## Computed minimum optical phonon frequency, Poisson's ratio and transverse speed of sound of crystals that contain silicon

Below are 10 crystals that contain silicon. For each one, the table shows the minimum optical phonon frequency, Poisson's ratio and transverse speed of sound that come out of our PBEsol calculations in VASP.

```
crystal	structure	min. optical phonon at Γ (cm⁻¹)	Poisson's ratio	transverse speed of sound (km/s)
Ni2Pd3PtSi3	Amm2	83.23	0.3555	2.579
WMoSi4	Cmme	126.82	0.1652	4.898
ZrSi2GeO8	C2/m	46.71	0.2708	5.180
TaWMo2Si8	Cmm2	119.00	0.1929	4.570
NiPtSiGe	Pmc2_1	92.38	0.3006	2.749
IrMoSi	half-Heusler	247.20	0.3650	2.560
SiGeSb2O	Cc	43.26	0.2032	1.782
Ca2SiGeO6	Fm-3m	-191.51	0.2262	5.483
HfTiSi	P-62m	119.59	0.2457	3.351
SiC7	P-43m	521.81	0.1303	10.010
```

Knowing the Poisson's ratio of a crystal here tells us little about its minimum optical phonon frequency. Averaging the minimum optical phonon frequency over the 3 crystals that contain oxygen gives -33.85 cm⁻¹. Over the remaining crystals it gives 187.15 cm⁻¹. If we scan the minimum optical phonon frequency column, SiC7 comes out on top and Ca2SiGeO6 ends up at the bottom. Here we follow the usual convention: the table gives imaginary phonon frequencies as negative values. Where one appears, the structure is not stable in this form.